Change in volume per atom and distance to the site's neighbours for a set of point defects in crystals that contain vanadium

Each row holds one of 8 point defects in crystals that contain vanadium, together with its change in volume per atom and distance to the site's neighbours. The values come from PET-OMat-S calculations run in UPET 0.3.1.

| crystal | crystal structure | defect | change in volume (%) | mean distance to neighbours (Å) |
|---|---|---|---|---|
| ZrV2CN2 | P3m1 | 25% S | 9.27 | 2.6144 |
| NbVCN | P3m1 | 11.1% Pb | 2.48 | 2.4079 |
| ZrVCoSi2 | I-4m2 | 25% Ge | 1.77 | 2.4260 |
| VSeO4 | P2_1/c | 3.12% Cl | 1.75 | 2.4036 |
| V3WC4 | Pm-3m | 25% B | 1.56 | 2.1242 |
| Ti3VAl2C2 | P3m1 | Hf-doped, cell of 32 atoms | 1.34 | 2.2071 |
| VGaC2 | Cm | Ge-doped, cell of 40 atoms | -0.25 | 1.9982 |
| Ti2NbVN4 | Pmmm | 12.5% H | -1.42 | 2.1435 |

A larger change in volume per atom usually goes with a larger distance to the site's neighbours in this table, with some exceptions. For NbVCN with 11.1% Pb and ZrVCoSi2 with 25% Ge the tendency is reversed: change in volume per atom 2.48 % against 1.77 %, distance to the site's neighbours 2.4079 Å against 2.4260 Å, so NbVCN with 11.1% Pb has the larger change in volume per atom but the smaller distance to the site's neighbours. Of all entries, ZrV2CN2 with 25% S has the largest distance to the site's neighbours (2.6144 Å) and Ge-doped VGaC2 the smallest (1.9982 Å).